We calculated the volume per atom and density of 7 crystals of space group P4/m that contain oxygen with PET-MAD-S 1.6. The calculations were run in UPET, and the results are collected in the table below. The mean atomic mass needs no calculation of this kind, since it is fixed by the formula of each crystal.

```
crystal    mean atomic mass (u)  volume per atom (Å³)  density (g/cm³)
MoTe3O12                     42                12.969              5.4
Li2WPbO6                     50                12.002              6.9
Li2BiSbO6                    44                11.945              6.1
Li2HfWO6                     47                11.507              6.8
Li2WSnO6                     41                11.260              6.1
Li2WGeO6                     37                10.056              6.0
Li2WSiO6                     32                 9.445              5.7
```

The largest volume per atom in the table belongs to MoTe3O12 (12.969 Å³). The smallest volume per atom belongs to Li2WSiO6 (9.445 Å³). Broadly, the mean atomic mass follows the volume per atom: a larger volume per atom mostly goes with a higher mean atomic mass. MoTe3O12 and Li2HfWO6 show an exception. The volume per atom is larger for MoTe3O12 (12.969 Å³, against 11.507 Å³ for Li2HfWO6), yet the mean atomic mass of MoTe3O12 is lower: 42 u against 47 u. The values Li2WSiO6 9.445 Å³, Li2WGeO6 10.056 Å³, Li2WSnO6 11.260 Å³, Li2WPbO6 12.002 Å³ show the volume per atom increasing steadily as one element is replaced by the next heavier member of its group.